## A table of substitution energy, change in volume per atom and distance to the site's neighbours for cadmium-doped crystals that contain magnesium

For 9 cadmium-doped crystals that contain magnesium, the following table gives the substitution energy, change in volume per atom and distance to the site's neighbours as calculated with MACE-MPA-0 in MACE 0.3.16.

| crystal | crystal structure | defect | substitution energy (eV) | change in volume (%) | mean distance to neighbours (Å) |
|---|---|---|---|---|---|
| MgAlB4 | Immm | Cd-doped, cell of 24 atoms | 2.46 | 4.043 | 2.525 |
| MgB2 | P6/mmm | Cd-doped, cell of 24 atoms | 2.12 | 1.738 | 2.545 |
| MgTiIn2N4 | P-6m2 | Cd-doped, cell of 32 atoms | 1.08 | 0.499 | 2.259 |
| Mg2Al5 | I4/mmm | Cd-doped, cell of 35 atoms | 0.18 | 0.138 | 3.002 |
| MgZn3Te4 | Pmm2 | Cd-doped, cell of 32 atoms | 0.07 | 1.322 | 2.845 |
| Mg2InAgTe4 | I-42m | Cd-doped, cell of 40 atoms | 0.07 | 0.409 | 2.870 |
| MgZnTe2 | P-4m2 | Cd-doped, cell of 32 atoms | -0.01 | 1.278 | 2.867 |
| Mg5Al3 | Amm2 | Cd-doped, cell of 64 atoms | -0.15 | 0.413 | 3.095 |
| Li2Mg | Cmcm | Cd-doped, cell of 36 atoms | -0.56 | -0.781 | 3.147 |

On the whole, crystals with a larger distance to the site's neighbours have a lower substitution energy, though not every pair follows this. Not every crystal fits, though. Cd-doped Mg2Al5 has a larger distance to the site's neighbours than Cd-doped MgZnTe2 (3.002 Å against 2.867 Å), yet a higher substitution energy (0.18 eV against -0.01 eV). The defect energies are for neutral defects, with atoms exchanged with the pure elements.